### A table of minimum direct gap, density and volume per atom for crystals that contain iodine

Using rev-vdW-DF2 in VASP, we obtained the minimum direct gap, density and volume per atom of 8 crystals that contain iodine. The table shows them.

```json
[
  {"crystal": "AsI3", "structure": "P6_3", "minimum direct gap (eV)": 1.71, "density (g/cm³)": 4.9, "volume per atom (Å³)": 38.9},
  {"crystal": "SbI3", "structure": "R-3", "minimum direct gap (eV)": 1.97, "density (g/cm³)": 5.1, "volume per atom (Å³)": 41.0},
  {"crystal": "LuTlPI", "structure": "R3m", "minimum direct gap (eV)": 2.32, "density (g/cm³)": 7.3, "volume per atom (Å³)": 30.5},
  {"crystal": "CdPb2I6", "structure": "P3m1", "minimum direct gap (eV)": 2.01, "density (g/cm³)": 5.9, "volume per atom (Å³)": 40.0},
  {"crystal": "ZrI2", "structure": "Pmn2_1", "minimum direct gap (eV)": 0.26, "density (g/cm³)": 6.0, "volume per atom (Å³)": 31.8},
  {"crystal": "PbI2", "structure": "P6_3mc", "minimum direct gap (eV)": 2.14, "density (g/cm³)": 6.0, "volume per atom (Å³)": 42.5},
  {"crystal": "KIO3", "structure": "R3m", "minimum direct gap (eV)": 2.17, "density (g/cm³)": 4.1, "volume per atom (Å³)": 17.3},
  {"crystal": "ZrI4", "structure": "P-43m", "minimum direct gap (eV)": 2.62, "density (g/cm³)": 4.3, "volume per atom (Å³)": 46.4}
]
```

The volume per atom ranges from 17.3 Å³ for KIO3 to 46.4 Å³ for ZrI4. Here, knowing the volume per atom says little about the minimum direct gap.